The table below lists the change in volume per atom and distance to the site's neighbours of 11 point defects in crystals that contain oxygen, as calculated with PBE in VASP.

```
crystal     crystal structure                                             defect  change in volume (%)  mean distance to neighbours (Å)
CaLa2RuO6                 R-3                         Fe-doped, cell of 40 atoms                 -1.46                            1.944
La3Si2N3O4               Immm                                            12.5% F                  2.08                            2.679
Ag3AsO4                 P-43n                         Sn-doped, cell of 32 atoms                  0.29                            1.994
HfNbO4                  P-4m2                         Si-doped, cell of 24 atoms                 -2.31                            1.695
BiFeO3                    R3c                         La-doped, cell of 30 atoms                  7.53                            2.384
SiGeO4               P2_12_12                         Al-doped, cell of 24 atoms                 -0.42                            1.903
NiO                    I4/mmm    25% Fe, +2.4% biaxial strain in the (001) plane                  1.63                            2.128
Ba2SrPbO               P4/mmm  16.7% Zr, +3.6% biaxial strain in the (001) plane                 -0.49                            2.068
ScGaCu2O4               P-3m1                         Ti-doped, cell of 32 atoms                  1.01                            2.079
GaInO3                    R32                                            4.17% H                  1.43                            1.957
RbLuO2                   R-3m                                           14.3% Hf                 -1.00                            2.153
```

Of the crystals listed, La3Si2N3O4 with 12.5% F has the largest distance to the site's neighbours (2.679 Å), while Si-doped HfNbO4 has the smallest distance to the site's neighbours (1.695 Å). A tendency can be seen in the table: where the distance to the site's neighbours is larger, the change in volume per atom is usually larger too. Exceptions do occur. For RbLuO2 with 14.3% Hf, a distance to the site's neighbours of 2.153 Å is found together with a change in volume per atom of -1.00 %, and for GaInO3 with 4.17% H, a distance to the site's neighbours of 1.957 Å together with a change in volume per atom of 1.43 %. Thus RbLuO2 with 14.3% Hf has the larger distance to the site's neighbours, but its change in volume per atom is smaller.